### Band gap, ionisation energy and electron affinity of films with (001) faces

For 10 films with (001) faces, the band gap, ionisation energy and electron affinity were calculated with AM05 using SIESTA, and the results are collected in the table. Structural relaxation had been carried out earlier with PBEsol, and the relaxed structures were used as given.

```
crystal       crystal structure                    film  band gap (eV)  ionisation energy (eV)  electron affinity (eV)
TaNO(001)                P2_1/c                   5.1 Å            1.9                    6.64                     4.7
ZrTiO4(001)                C2/m                   6.5 Å            3.5                    8.10                     4.6
SiGe(001)                  C2/m        13.4 Å, H-capped            1.0                    4.55                     3.6
ZrGeO4(001)                   –  10 Å, O at the surface            3.7                    7.26                     3.5
Si3Ge2(001)                C2/m         5.3 Å, H-capped            2.3                    5.12                     2.9
BiSeCl(001)                Pnma                  15.0 Å            1.7                    5.84                     4.2
HfO2(001)                P2_1/c                   5.2 Å            4.3                    6.95                     2.7
ZrS2(001)                P2_1/c                  12.4 Å            1.0                    5.17                     4.2
ZrGeSO3(001)                  –  10 Å, S at the surface            1.1                    5.74                     4.7
Zr2N2O(001)                   –   8 Å, O at the surface            1.7                    5.22                     3.6
```

A mean band gap of 2.7 eV was found for the 6 crystals that contain oxygen, and one of 1.5 eV for all others. Across the table, the band gap was generally larger for crystals whose ionisation energy was higher. Against this tendency, ZrGeSO3(001) had a higher ionisation energy than Si3Ge2(001) (5.74 eV against 5.12 eV) but a band gap that was smaller (1.1 eV against 2.3 eV). Likewise, HfO2(001) had a band gap of 4.3 eV while ZrTiO4(001) had one of 3.5 eV, which was smaller, even though ZrTiO4(001) had the higher ionisation energy (8.10 eV against 6.95 eV).